Calculated distance to the site's neighbours, maximum gap near the Fermi level and change in volume per atom of point defects in crystals that contain phosphorus

Calculations with r2SCAN in the unnamed code yielded the distance to the site's neighbours, maximum gap near the Fermi level and change in volume per atom of 8 point defects in crystals that contain phosphorus, which are listed below.

| crystal | crystal structure | defect | mean distance to neighbours (Å) | max. gap near the Fermi level (eV) | change in volume (%) |
|---|---|---|---|---|---|
| Al2In2As3P | Fmm2 | 10% Hg | 2.609 | 1.21 | -0.14 |
| Cd2AsP3 | C2 | In-doped, cell of 24 atoms | 2.717 | 0.62 | 1.33 |
| CdSiP2 | I-42d | Pb-doped, cell of 40 atoms | 2.799 | 0.70 | 1.56 |
| Mg2PN3 | Cmc2_1 | 25% As | 1.783 | 3.94 | 2.75 |
| CdP2 | Pna2_1 | 25% Au | 2.454 | 1.28 | -3.71 |
| GaInAsP | I2_12_12_1 | 12.5% Cd | 2.591 | 0.93 | -0.18 |
| Zn3P2 | P4_2/nmc | Cd-doped, cell of 40 atoms | 2.597 | 0.65 | 1.39 |
| MgCdPI | P3m1 | S-doped, −1% biaxial strain in the (0001) plane, cell of 36 atoms | 2.546 | 0.85 | 0.42 |

The maximum gap near the Fermi level ranges from 0.62 eV for In-doped Cd2AsP3 to 3.94 eV for Mg2PN3 with 25% As. In general, a larger maximum gap near the Fermi level is accompanied by a smaller distance to the site's neighbours. Not all crystals follow this pattern. The maximum gap near the Fermi level is larger for Al2In2As3P with 10% Hg (1.21 eV) than for S-doped MgCdPI (0.85 eV), whereas the distance to the site's neighbours of Al2In2As3P with 10% Hg (2.609 Å) is larger than that of S-doped MgCdPI (2.546 Å).